The table lists the density of states near the Fermi level and mean nearest-neighbour distance of 9 films with (010) faces. All values were calculated with PBE in Quantum ESPRESSO 7.5.

```
crystal,crystal structure,film,DOS within 0.2 eV of the Fermi level (states/eV per atom),mean nearest-neighbour distance (Å)
Hf2Nb3(010),Fmmm,9.8 Å,1.48,2.81
NbW2(010),Cmmm,9.1 Å,0.78,2.72
ZrHfSi4(010),Amm2,3.7 Å,0.79,2.46
Pt2SiGe(010),P2_1/m,3.7 Å,0.63,2.45
CoNiCu(010),Imm2,7.2 Å,1.24,2.44
Mn2Fe3Co5(010),–,"10 Å, Mn at the surface",0.92,2.42
HfCo2WSi2(010),Pmc2_1,21.2 Å,0.58,2.40
Ta2NbV2C5(010),Immm,8.8 Å,0.48,2.08
Ta2S2O3(010),–,"13 Å, S at the surface",0.54,2.04
```

Hf2Nb3(010) has the highest density of states near the Fermi level in the table, at 1.48 states/eV per atom. Ta2NbV2C5(010) has the lowest density of states near the Fermi level, at 0.48 states/eV per atom. In most cases, a larger mean nearest-neighbour distance goes with a higher density of states near the Fermi level. There may be exceptions. NbW2(010) and CoNiCu(010) go against this trend. The mean nearest-neighbour distance of NbW2(010) is larger (2.72 Å against 2.44 Å). But its density of states near the Fermi level is lower (0.78 states/eV per atom against 1.24 states/eV per atom). One more exception is Pt2SiGe(010) compared with Mn2Fe3Co5(010). Its mean nearest-neighbour distance is larger, 2.45 Å against 2.42 Å. Its density of states near the Fermi level is lower, 0.63 states/eV per atom against 0.92 states/eV per atom.